# Computed bulk modulus and volume per atom of crystals of two elements

This page collects the bulk modulus and volume per atom of 14 crystals of two elements, as calculated with r2SCAN in VASP 6.6.1.

| crystal | bulk modulus (GPa) | volume per atom (Å³) |
|---|---|---|
| Ba3N (P6_3/mcm) | 13.0 | 45.8 |
| KSb2 (cubic Laves) | 35.6 | 32.3 |
| CsP2 (cubic Laves) | 45.6 | 24.4 |
| AlAs (zinc blende) | 76.6 | 22.9 |
| SiGe (P6_3mc) | 84.0 | 21.3 |
| HfSe2 (Pca2_1) | 86.0 | 22.8 |
| BeS (zinc blende) | 95.9 | 14.5 |
| CdF2 (fluorite) | 114.7 | 13.1 |
| Si7C (I-42m) | 117.2 | 17.1 |
| VSi (rock salt) | 145.8 | 14.5 |
| ZrCo2 (cubic Laves) | 201.1 | 13.3 |
| MnSi (CsCl type) | 257.4 | 10.6 |
| VN (WC type) | 356.3 | 8.5 |
| BN (zinc blende) | 391.3 | 5.9 |

The volume per atom ranges from 5.9 Å³ for BN up to 45.8 Å³ for Ba3N. A larger volume per atom tends to go with a lower bulk modulus, although not in every case. One exception is VSi against CdF2: VSi has the larger volume per atom (14.5 Å³ against 13.1 Å³), yet its bulk modulus is higher, at 145.8 GPa compared with 114.7 GPa.